# Computed mean nearest-neighbour distance and elastic constant C44, crystals that contain silver

For each of 13 crystals that contain silver, the file records the mean nearest-neighbour distance and elastic constant C44 as calculated with PBE using the unnamed code.

```
crystal     structure  mean nearest-neighbour distance (Å)  C44 (GPa)
AgHF2            R-3m                                1.491        3.9
FeAgC2O6          R-3                                1.491       14.6
TiAg2MoO6      P4/mmm                                2.061       56.2
Al4CoAg          R-3m                                2.438       35.7
AlGaAg2Te4        I-4                                2.700       22.6
ZnAgPt2        P4/mmm                                2.711       62.7
NiCuAgSn        F-43m                                2.717       58.2
Li2MgZnAg4       R-3m                                2.732       16.1
Ag3Br2Cl        P-3m1                                2.870        8.4
ZnCd2Ag       Heusler                                2.915       24.9
ScAg        CsCl type                                2.977       43.2
ZnIn2Ag       Heusler                                3.057        4.3
LaAgBiSb       P4/nmm                                3.091       31.8
```

Within this table, mean nearest-neighbour distance and elastic constant C44 show no clear relationship. Although their mean nearest-neighbour distance is almost identical, 3.057 Å for ZnIn2Ag and 3.091 Å for LaAgBiSb, the two differ markedly in elastic constant C44: 4.3 GPa against 31.8 GPa.